Listed below are the density, lattice parameter a, band gap and formation energy of 7 crystals of space group Fm-3m that contain oxygen. All values were calculated with revTPSS using VASP.

| crystal | density (g/cm³) | a (Å) | band gap (eV) | formation energy (eV/atom) |
|---|---|---|---|---|
| Ba2ZrTiO6 | 6.082 | 8.23 | 2.4 | -3.2332 |
| Sr2NbAlO6 | 5.387 | 7.84 | 2.9 | -2.9942 |
| Cs2TaNbO6 | 7.522 | 8.25 | 1.6 | -2.3265 |
| NbAlPb2O6 | 8.628 | 7.86 | 2.4 | -2.1570 |
| Ba2ZnTeO6 | 6.842 | 8.18 | 0.8 | -2.0373 |
| BaBiO3 | 7.764 | 8.77 | 0.0 | -1.8913 |
| K2NbBiO6 | 5.631 | 8.25 | 0.5 | -1.7499 |

Sr2NbAlO6 has the largest band gap of the table, 2.9 eV, and BaBiO3 the smallest, 0.0 eV. Where the band gap is larger, the formation energy is usually lower. Sr2NbAlO6 does not follow this tendency. Compared with Ba2ZrTiO6, it has the larger band gap (2.9 eV against 2.4 eV), but the higher formation energy (-2.9942 eV/atom against -3.2332 eV/atom).